### Properties of films with (110) faces: mean nearest-neighbour distance and surface energy

Calculations with PET-OMAD-S in UPET 0.3.1 supplied the mean nearest-neighbour distance and surface energy shown below for 10 films with (110) faces.

```
crystal       crystal structure    film  mean nearest-neighbour distance (Å)  surface energy (J/m²)
Mo6C5(110)                 C2/m  13.2 Å                               2.0521                   2.15
Ta2NbIr(110)            Heusler   9.0 Å                               2.6759                   2.49
CdTe(110)           zinc blende  11.5 Å                               2.7752                   0.26
AlCu2Mo(110)             P4/mmm   3.9 Å                               2.4815                   1.66
GeS2(110)                 I-42d   9.8 Å                               2.1712                   0.57
Ti2N(110)                rutile   6.9 Å                               2.0220                   2.32
LiI(110)              rock salt  10.6 Å                               2.8310                   0.23
GePb(110)           zinc blende   9.1 Å                               2.7541                   0.59
CoSi2(110)             fluorite   5.6 Å                               2.2727                   1.95
Nb6C5(110)                 C2/m   4.5 Å                               2.0707                   2.85
```

At one end of the range stands LiI(110), with a mean nearest-neighbour distance of 2.8310 Å. At the other stands Ti2N(110), with 2.0220 Å. As a rule, though not without exceptions, the crystals whose mean nearest-neighbour distance is larger have the lower surface energy.

Compared with GeS2(110), Ta2NbIr(110) has the larger mean nearest-neighbour distance (2.6759 Å against 2.1712 Å) and yet the higher surface energy (2.49 J/m² against 0.57 J/m²). Nb6C5(110) and Ti2N(110) also depart from the tendency: Nb6C5(110) has the larger mean nearest-neighbour distance (2.0707 Å against 2.0220 Å), yet its surface energy of 2.85 J/m² is higher than the 2.32 J/m² of Ti2N(110).